For each of 8 films that contain nitrogen, the table gives the electron affinity, band gap, surface energy and ionisation energy as calculated with PBEsol in GPAW 26.7.0.

```
crystal	crystal structure	film	electron affinity (eV)	band gap (eV)	surface energy (J/m²)	ionisation energy (eV)
Ca3BN3(110)	P4/mmm	12.5 Å	2.06	0.7	0.657	2.74
YAlN2(11-20)	R-3m	6.4 Å	1.96	1.3	1.755	3.30
Ca2HN(10-10)	P-3m1	6.0 Å	1.60	2.0	0.520	3.56
GaInAsN(11-20)	P3m1	3.8 Å	3.35	2.0	0.607	5.30
CsCSN(100)	Pnma	7.9 Å	1.30	4.2	0.106	5.46
GaAlN2(11-20)	P3m1	4.7 Å	3.90	1.6	2.370	5.54
InN(11-20)	wurtzite	3.5 Å	4.45	1.1	1.227	5.54
NaNO2(110)	Imm2	14.8 Å	3.26	2.4	0.115	5.65
```

- The surface energy and the band gap tend to move in opposite directions in this set.
- GaAlN2(11-20) does not follow this: its surface energy is higher than that of Ca3BN3(110) (2.370 J/m² against 0.657 J/m²), yet its band gap is larger (1.6 eV against 0.7 eV).
- The band gap is largest for CsCSN(100) (4.2 eV) and smallest for Ca3BN3(110) (0.7 eV).